The table lists the density and volume per atom of 9 crystals that contain tellurium, calculated with MACE-MPA-0 in MACE. The mean atomic mass is not a calculated result. It follows directly from the formula.

```
crystal       structure  mean atomic mass (u)  density (g/cm³)  volume per atom (Å³)
CrCoTeSe           P3m1                  79.4             7.22                18.265
VTe                Cmcm                  89.3             6.75                21.973
Zn2TeSe            Amm2                  84.3             6.02                23.272
La8Te3Se3N4          Pm                  99.3             6.04                27.293
Zr6FeTeS            P-6                  84.8             7.08                19.869
Sc2Ge2Te4Se          Cm                  91.6             5.38                28.264
Ba3Zr2Te3S4        I4mm                  92.1             4.73                32.335
Cr3Ag2TeSeS5         P3                  61.5             5.67                18.013
Sc2GeTe4          I-4m2                  96.1             5.39                29.623
```

Crystals with a larger volume per atom mostly have a higher mean atomic mass as well. The tendency does not hold for Ba3Zr2Te3S4 and La8Te3Se3N4. Although Ba3Zr2Te3S4 has a larger volume per atom (32.335 Å³ against 27.293 Å³), its mean atomic mass of 92.1 u is lower than the 99.3 u of La8Te3Se3N4. CrCoTeSe and Cr3Ag2TeSeS5 have nearly the same volume per atom, 18.265 Å³ and 18.013 Å³, but clearly different mean atomic masses: 79.4 u and 61.5 u.